Results for crystals of space group R-3m: density of states near the Fermi level and Fermi velocity

This table contains calculated values of density of states near the Fermi level and Fermi velocity for 15 crystals of space group R-3m. The calculations used RPBE and were carried out in VASP 6.6.1. Structures used in these calculations had been relaxed with PBEsol. The mean atomic mass follows from the chemical formula and is therefore not an output of the calculations.

| crystal | DOS within 0.2 eV of the Fermi level (states/eV per atom) | mean atomic mass (u) | mean Fermi velocity (×10⁵ m/s) |
|---|---|---|---|
| CoPd | 1.1 | 82.7 | 3.56 |
| Mo2N | 0.6 | 68.6 | 4.12 |
| CoRu | 1.3 | 80.0 | 4.24 |
| TaW | 1.1 | 182.4 | 5.09 |
| TaCu | 0.8 | 122.2 | 5.46 |
| RuRe | 1.0 | 143.6 | 5.59 |
| TiWC2 | 0.3 | 63.9 | 6.07 |
| Ti2CN | 0.3 | 30.4 | 6.07 |
| TiTaC2 | 0.3 | 63.2 | 6.76 |
| ZrTaC2 | 0.3 | 74.0 | 7.32 |
| HfTaC2 | 0.3 | 95.9 | 7.53 |
| CdSnAs2 | 0.5 | 95.2 | 7.72 |
| GaInTe2 | 0.4 | 109.9 | 9.16 |
| AlAg | 0.3 | 67.4 | 9.43 |
| AlCu | 0.3 | 45.3 | 9.58 |

Crystals with a higher density of states near the Fermi level mostly have a lower Fermi velocity. CdSnAs2 and TiWC2 deviate from this tendency. CdSnAs2 has the higher density of states near the Fermi level of the two (0.5 states/eV per atom against 0.3 states/eV per atom), yet its Fermi velocity is higher than that of TiWC2 (7.72 ×10⁵ m/s against 6.07 ×10⁵ m/s).